Below, 13 crystals that contain arsenic are listed together with their volume per atom and formation energy, which were obtained from PET-MAD-S 1.6 calculations in UPET.

| crystal | volume per atom (Å³) | formation energy (eV/atom) |
|---|---|---|
| Ge2SnPbAs2P2 (Cm) | 22.032 | 0.0799 |
| Be2Pb2As3P (R3m) | 23.168 | -0.0031 |
| ScVAlAs (Pm) | 16.648 | -0.4327 |
| Al5Ga2InAs6P2 (Pm) | 22.886 | -0.5569 |
| B5As2N3 (R3m) | 8.829 | -0.1512 |
| In2AsP (P2_1/m) | 27.283 | -0.2577 |
| Cd2AsBr (P3m1) | 31.217 | -0.4843 |
| Ga2In2SbAs2P (Pm) | 26.240 | -0.3329 |
| GaBAs2 (Pmn2_1) | 17.729 | -0.1517 |
| Si3As4 (P31c) | 23.318 | 0.0887 |
| Al2Ga3As2P3 (Imm2) | 21.328 | -0.5588 |
| Mg5ZnBiAsP2 (Amm2) | 24.045 | -0.4324 |
| Ga3Sb2As (Cc) | 26.728 | -0.2928 |

Of all entries, Cd2AsBr has the largest volume per atom, at 31.217 Å³, while B5As2N3 has the smallest, at 8.829 Å³. In this set, the formation energy and the volume per atom appear to be unrelated.